The table lists density of states near the Fermi level and change in volume per atom for 17 point defects in crystals that contain copper. All values were calculated with r2SCAN in the unnamed code.

| crystal | crystal structure | defect | DOS within 0.4 eV of the Fermi level (states/eV per atom) | change in volume (%) |
|---|---|---|---|---|
| CuRh2Se4 | spinel | As-doped, cell of 28 atoms | 0.389 | −0.6 |
| Cu5AgSn2 | Pmm2 | 25% Cd | 0.269 | −1.1 |
| NiCuPd4Sn2 | Pmmm | Zn-doped, cell of 32 atoms | 0.432 | 1.2 |
| Th8Cd3Cu | P422 | Al-doped, cell of 24 atoms | 1.097 | −0.7 |
| La2CuO4 | Cmce | 6.25% N | 0.166 | −0.8 |
| Cu | fcc | 1.85% Be | 0.284 | −0.4 |
| AlCu | C2/m | 10% Sn | 0.219 | 3.3 |
| CoCuSn4 | P4/mmm | Fe-doped, cell of 24 atoms | 0.460 | −1.9 |
| Al3Cu2 | P-3m1 | In-doped, cell of 30 atoms | 0.231 | 1.9 |
| Hf2Cu | I4/mmm | 10% Zr, −0.8% biaxial strain in the (001) plane | 0.516 | 0.2 |
| CuPd | CsCl type | Ag-doped, cell of 32 atoms | 0.706 | 0.4 |
| Ni3Cu3Sn2 | Pmm2 | Pt-doped, cell of 32 atoms | 0.504 | 1.0 |
| CuPt7 | Fm-3m | Zn-doped, cell of 32 atoms | 1.059 | 0.3 |
| TiAlCu2 | Heusler | V-doped, cell of 32 atoms | 0.434 | −0.3 |
| Cu3Pt | Cu3Au type | Ni-doped, cell of 32 atoms | 0.514 | −1.2 |
| ThCu2 | P6/mmm | 4.17% Co | 0.673 | −0.3 |
| Al2Cu | I4/mcm | 25% Nb | 0.391 | 8.1 |

- The change in volume per atom of Al2Cu with 25% Nb is the largest here, at 8.1 %. That of Fe-doped CoCuSn4 is the smallest, at −1.9 %.
- The density of states near the Fermi level does not follow the change in volume per atom in any clear way.
- The 4 crystals that contain aluminium have a mean change in volume per atom of 3.2 %. The others average −0.3 %.